## Band gap and mean nearest-neighbour distance of crystals that contain barium

We calculated the band gap and mean nearest-neighbour distance of 12 crystals that contain barium. The method was vdW-DF-C09. The program was SIESTA. The results are collected in the table below.

| crystal | structure | band gap (eV) | mean nearest-neighbour distance (Å) |
|---|---|---|---|
| BaSi2 | C2/m | 0.000 | 2.767 |
| Ba3Al2Sn2 | Immm | 0.000 | 3.068 |
| Ba2HfTiO6 | Fm-3m | 2.421 | 2.174 |
| Ba2LaSbO6 | R-3 | 3.533 | 2.208 |
| Ba2TaAlO6 | Fm-3m | 3.574 | 2.147 |
| Ba2SnPbO6 | P4/mmm | 0.000 | 2.273 |
| BaTiO3 | cubic perovskite | 1.765 | 2.156 |
| Ba2ZrPbO6 | Fm-3m | 1.900 | 2.270 |
| BaBiO3 | R-3 | 0.000 | 2.287 |
| BaNb2SnO6 | P4/mmm | 0.000 | 2.195 |
| BaNi2P2 | I4/mmm | 0.000 | 2.458 |
| Ba2La2CuO6 | I4/mmm | 0.000 | 2.244 |

The mean nearest-neighbour distance and the band gap tend to move in opposite directions. Where the mean nearest-neighbour distance is larger, the band gap is usually smaller. A few crystals may not follow this. The trend has exceptions, and Ba2LaSbO6 and BaTiO3 are one example. Ba2LaSbO6 has a larger mean nearest-neighbour distance than BaTiO3 (2.208 Å versus 2.156 Å). Still, the band gap of Ba2LaSbO6 is larger (3.533 eV versus 1.765 eV). Let us start with the mean nearest-neighbour distance. Ba3Al2Sn2 has the largest mean nearest-neighbour distance in the table, at 3.068 Å. Ba2TaAlO6 has the smallest, at 2.147 Å. Compare Ba2SnPbO6 and Ba2ZrPbO6. Their mean nearest-neighbour distance is almost the same, 2.273 Å and 2.270 Å. Their band gap is clearly different, 0.000 eV and 1.900 eV.

Not every crystal here has been made. Some exist only on paper, and calculations of this kind cannot tell us which ones can be.